Using VASP at the PBE level, we obtain the lattice parameter a and density for 11 crystals of the Cu3Au type. The table below summarizes them. The column of mean atomic masses follows from the formulas and owes nothing to the calculations.

```
crystal  a (Å)  mean atomic mass (u)  density (g/cm³)
CuI3     5.068                   111             5.67
Rb3Al    6.092                    71             2.08
Os3Cl    3.910                   152            16.82
V3I      3.939                    70             7.57
Au3Cl    4.225                   157            13.79
Cu3Au    3.783                    97            11.89
K3Al     5.749                    36             1.25
SrFe3    4.100                    64             6.15
Cs3Al    6.421                   106             2.67
Rb3H     6.210                    64             1.78
Y3Cl     4.896                    76             4.28
```

On the whole, the density falls as the lattice parameter a rises, although the trend admits exceptions. Compare Cs3Al with K3Al. The lattice parameter a of Cs3Al is larger (6.421 Å against 5.749 Å), while its density is higher (2.67 g/cm³ against 1.25 g/cm³). Au3Cl and V3I form a further exception. Au3Cl has the larger lattice parameter a (4.225 Å against 3.939 Å), but its density of 13.79 g/cm³ is higher than the 7.57 g/cm³ of V3I. The mean lattice parameter a is 6.087 Å among the 3 crystals that contain aluminium and 4.516 Å among the others.